# Minimum direct gaps of crystals of space group P3m1

Table of minimum direct gaps, calculated with HSE06@PBE in GPAW, covering 14 crystals of space group P3m1. Structures were relaxed beforehand with r2SCAN+D3(BJ). Mean atomic masses were taken from the formulae and are not outputs of the runs.

```
crystal	minimum direct gap (eV)	mean atomic mass (u)
Bi5AsTe5Se4	0.40	138
In4TeSe2S	0.84	97
Ga4TeSe2S	1.04	75
Mo2TeSe2S	1.14	85
W4Se7S	1.48	110
W2Mo2SeS7	1.67	72
BiTeI	1.69	154
SnPBr	1.78	77
ZrHfSnSe6	1.84	96
Al4TeSeS2	1.96	47
Al4TeSe2S	2.03	53
Al2Ga2Se3S	2.26	58
ZrSeS	2.34	67
Al2SeS	3.12	41
```

Al2SeS has the largest minimum direct gap, at 3.12 eV. Bi5AsTe5Se4 has the smallest, at 0.40 eV. On the whole, crystals with a larger minimum direct gap have a lower mean atomic mass, though not without exception. The trend fails for BiTeI and Ga4TeSe2S. Although the minimum direct gap of BiTeI is larger (1.69 eV, against 1.04 eV), its mean atomic mass is higher, at 154 u against 75 u. ZrHfSnSe6 and W2Mo2SeS7 likewise break the pattern. Although the minimum direct gap of ZrHfSnSe6 is larger (1.84 eV against 1.67 eV), its mean atomic mass is higher (96 u against 72 u). Replacing one element by the next one down its group lowers the minimum direct gap each time: Al4TeSe2S 2.03 eV, Ga4TeSe2S 1.04 eV, In4TeSe2S 0.84 eV.